Calculated mean nearest-neighbour distance and density of crystals that contain manganese

Calculations with PET-OMat-S in UPET 0.3.1 give the mean nearest-neighbour distance and density of the 9 crystals that contain manganese listed here. Unlike the other columns, the mean atomic mass is not calculated but taken from the formula of each crystal.

| crystal | mean nearest-neighbour distance (Å) | density (g/cm³) | mean atomic mass (u) |
|---|---|---|---|
| Na3MnPCO7 (P2_1/m) | 1.705 | 2.9 | 21 |
| Na2MnO3 (C2/m) | 2.072 | 3.8 | 25 |
| MnPtSb (half-Heusler) | 2.697 | 10.2 | 124 |
| MnWC2 (Amm2) | 1.810 | 11.8 | 66 |
| HfMn2 (P6_3/mmc) | 2.565 | 11.4 | 96 |
| MnIn4Au (I422) | 2.864 | 9.1 | 119 |
| MnPtSb (P4/nmm) | 2.716 | 10.0 | 124 |
| Mg3MnO4 (C2/m) | 2.134 | 3.9 | 24 |
| VMnO4 (Pmn2_1) | 1.915 | 4.3 | 28 |

Crystals with a larger mean nearest-neighbour distance tend to have a higher mean atomic mass as well. One counterexample is Mg3MnO4, whose mean nearest-neighbour distance of 2.134 Å is larger than that of MnWC2 (1.810 Å), although its mean atomic mass, 24 u, is lower than the 66 u of MnWC2. The largest mean nearest-neighbour distance in the table belongs to MnIn4Au (2.864 Å), the smallest to Na3MnPCO7 (1.705 Å).